**Films that contain silicon, calculated ionisation energy and minimum direct gap**

Each row gives ionisation energy and minimum direct gap for one of 10 films that contain silicon. The numbers were calculated with HSE06, using VASP 6.6.1. Before these calculations, all structures had been relaxed with PBE.

| crystal | crystal structure | film | ionisation energy (eV) | minimum direct gap (eV) |
|---|---|---|---|---|
| SiO2(100) | – | 8 Å, O at the surface | 9.40 | 7.38 |
| Si2N2O(010) | Cmc2_1 | 5.5 Å | 7.27 | 4.07 |
| ZnSiN2(010) | Pna2_1 | 9.5 Å | 6.94 | 4.00 |
| MgSiP2(010) | Pna2_1 | 4.0 Å | 6.41 | 2.43 |
| Si2TeC2O7(010) | – | 8 Å, Te at the surface | 5.92 | 2.84 |
| SiC(110) | zinc blende | 9.3 Å, H-capped | 5.73 | 2.99 |
| Si2PbC3(100) | Imm2 | 9.8 Å | 5.55 | 1.32 |
| Si2GeSn(11-20) | P3m1 | 6.2 Å, H-capped | 5.50 | 3.05 |
| Si2Sn(11-20) | P3m1 | 8.3 Å, H-capped | 5.07 | 1.82 |
| Si4GeSn(010) | Imm2 | 8.1 Å, H-capped | 4.90 | 1.58 |

Crystals with a larger minimum direct gap mostly have a higher ionisation energy as well. Si2GeSn(11-20) and MgSiP2(010) go against this tendency. Si2GeSn(11-20) has the larger minimum direct gap (3.05 eV against 2.43 eV), but its ionisation energy is lower (5.50 eV against 6.41 eV).

Averaged over the 3 crystals that contain oxygen, the minimum direct gap is 4.76 eV. For the rest it is 2.46 eV. Of all entries, SiO2(100) has the largest minimum direct gap, 7.38 eV. Si2PbC3(100) has the smallest one, 1.32 eV.